Calculated mean nearest-neighbour distance and formation energy of crystals of four elements

Using UPET with PET-OMAD-S, mean nearest-neighbour distance and formation energy were computed for 8 crystals of four elements, and these values make up the table below. Unlike the other columns, the mean atomic mass comes from the chemical formula, not from the calculations.

```
crystal,mean atomic mass (u),mean nearest-neighbour distance (Å),formation energy (eV/atom)
GaIn2Te2Se (P3m1),105.59,2.9336,-0.31
Sc4Al2InN7 (Cm),31.90,2.1392,-1.49
Ag2SnPbTe4 (I-4),131.51,2.8090,-0.05
Al3Ga3PN5 (Cm),32.59,1.9429,-0.79
SrLi4TeC (R3m),36.43,2.4282,-0.22
Al3CuPtIr (Pmmm),88.63,2.4607,-0.43
ZrSi3SnC3 (P3m1),41.28,2.0216,0.27
Ga2B2PN3 (Amm2),29.26,1.7510,-0.24
```

The mean nearest-neighbour distance ranges from 1.7510 Å for Ga2B2PN3 up to 2.9336 Å for GaIn2Te2Se. As a rule, though not without exceptions, a larger mean nearest-neighbour distance goes together with a higher mean atomic mass in this table. Against the tendency, GaIn2Te2Se combines a larger mean nearest-neighbour distance than Ag2SnPbTe4 (2.9336 Å against 2.8090 Å) with a mean atomic mass that is lower (105.59 u against 131.51 u). Both SrLi4TeC and Al3CuPtIr have close values of mean nearest-neighbour distance (2.4282 Å and 2.4607 Å), yet SrLi4TeC has a mean atomic mass of 36.43 u and Al3CuPtIr one of 88.63 u.